The shear modulus, transverse speed of sound and density given below for 13 crystals of space group Amm2 were obtained from PET-OMat-S calculations performed with UPET.

```
crystal       shear modulus (GPa)  transverse speed of sound (km/s)  density (g/cm³)
Co3Cu3W2                    77.95                             2.500           12.470
TaWMo2N4                   165.36                             3.681           12.203
Th3Co3Sn2Pb                 45.36                             2.009           11.244
VWB2                       208.33                             4.377           10.873
Fe2CoNiPd2                  73.57                             2.774            9.560
Hf2Co4Si3Ge                 90.64                             3.152            9.122
VWSi2Ge2                   124.46                             3.833            8.473
YVPb2O6                     19.66                             1.718            6.660
GaIn3As4                    26.59                             2.249            5.256
Ti2VSi3                     72.19                             3.986            4.543
MnCdCu4Sn2S8                24.06                             2.313            4.496
Mg7PbTe2Se6                  9.50                             1.582            3.796
Mg6SnAs                     11.35                             1.904            3.131
```

Across the table, the density is highest for Co3Cu3W2 (12.470 g/cm³) and lowest for Mg6SnAs (3.131 g/cm³). The shear modulus and the density are positively correlated in this set, in that a higher shear modulus usually goes together with a higher density. VWSi2Ge2 and Th3Co3Sn2Pb provide a counterexample. The shear modulus of VWSi2Ge2 is higher (124.46 GPa against 45.36 GPa), but the density of VWSi2Ge2 is lower (8.473 g/cm³ against 11.244 g/cm³). The 4 crystals that contain tungsten have a mean density of 11.005 g/cm³, compared with 6.423 g/cm³ for the remainder.